Crystals of space group Pm that contain tellurium: calculated lattice parameter b and mean nearest-neighbour distance

Listed below are the calculated lattice parameter b and mean nearest-neighbour distance of 13 crystals of space group Pm that contain tellurium. All values come from LDA calculations carried out in CP2K.

| crystal | b (Å) | mean nearest-neighbour distance (Å) |
|---|---|---|
| Bi2Sb2Te3Se3 | 4.1942 | 2.934 |
| GaGeSnSb3Te8 | 4.1555 | 2.905 |
| Hg6Sn2TeSe7 | 4.0671 | 2.807 |
| Bi2Sb2Te2SeS3 | 4.0870 | 2.791 |
| Cd2Hg2Te3Se | 4.5055 | 2.711 |
| Mg2ZnCdTe4 | 4.4587 | 2.699 |
| Ge6Sn2TeSe7 | 3.9888 | 2.667 |
| Mo2Te3Se | 3.4168 | 2.659 |
| Zn3CdTe4 | 4.3150 | 2.628 |
| Mo4Te7S | 3.4628 | 2.627 |
| MoTeSe | 3.3491 | 2.603 |
| Ga4Te3Se | 3.9726 | 2.501 |
| Mo4Te2SeS5 | 3.2399 | 2.449 |

In most cases, the crystals with a larger lattice parameter b are also those with a larger mean nearest-neighbour distance. The tendency does not hold for every pair. For Zn3CdTe4, the lattice parameter b is larger than for Hg6Sn2TeSe7 (4.3150 Å and 4.0671 Å), but the mean nearest-neighbour distance is smaller (2.628 Å and 2.807 Å). The mean nearest-neighbour distance ranges from 2.449 Å for Mo4Te2SeS5 to 2.934 Å for Bi2Sb2Te3Se3.